**Films with (010) faces: calculated band gap and ionisation energy**

For 7 films with (010) faces, the band gap and ionisation energy were calculated with r2SCAN+D3(BJ)-ATM, using the unnamed code. The results are given in the table below.

```
crystal          crystal structure                     film  band gap (eV)  ionisation energy (eV)
Nb2Se3(010)                 P2_1/m                    3.4 Å            0.2                   4.819
ZnHg2Te2Se(010)                  –  13 Å, Se at the surface            0.7                   5.179
SrCaZn4P4(010)                C2/m                    4.0 Å            1.9                   4.420
NbVO5(010)                      Cm                    7.4 Å            2.3                   7.310
Na5LiC6(010)                  Imm2                    6.1 Å            3.9                   4.848
YNbO4(010)                    C2/c                    5.5 Å            4.6                   7.408
BaZnF4(010)                 Cmc2_1                   21.8 Å            5.4                   7.560
```

- Of all crystals listed, BaZnF4(010) has the largest band gap (5.4 eV), while Nb2Se3(010) has the smallest (0.2 eV).
- On the whole, a larger band gap goes together with a higher ionisation energy in this table.
- One exception concerns SrCaZn4P4(010) and Nb2Se3(010). The band gap is larger for SrCaZn4P4(010) (1.9 eV) than for Nb2Se3(010) (0.2 eV), while the ionisation energy of SrCaZn4P4(010), at 4.420 eV, is lower than that of Nb2Se3(010), at 4.819 eV.